# Calculated volume per atom, density and formation energy of crystals that contain silicon

This table holds calculated values of the volume per atom, density and formation energy for 8 crystals that contain silicon, obtained with PBE in VASP.

```
crystal	volume per atom (Å³)	density (g/cm³)	formation energy (eV/atom)
NiPdRu6Si4 (Pm)	13.16	9.291	-0.400
Ni2Ru2SiGe (P3m1)	12.58	9.242	-0.277
NbW3Si8 (C2/m)	13.93	8.631	-0.374
ZrTa2Si4Ge2 (C2)	15.81	8.292	-0.427
TaSi4C5 (R3m)	11.28	5.203	-0.107
Si4Ge6SnPb (Pm)	24.80	4.878	0.107
InSi (zinc blende)	28.41	4.176	0.483
Si3Ge (P2/m)	21.14	3.081	0.015
```

InSi has the largest volume per atom in the table, 28.41 Å³, and TaSi4C5 has the smallest, 11.28 Å³. The density and the volume per atom largely run against each other: a higher density usually comes with a smaller volume per atom. An exception is NiPdRu6Si4: its density of 9.291 g/cm³ is higher than that of TaSi4C5 (5.203 g/cm³), while its volume per atom of 13.16 Å³ is larger than that of TaSi4C5 (11.28 Å³). What makes NiPdRu6Si4 denser than TaSi4C5 is the mass of its atoms, 73.7 u on average against 35.3 u. This more than compensates for the larger volume each atom occupies in NiPdRu6Si4.

Measured volumes are usually slightly smaller than those from PBE, so its densities run slightly low.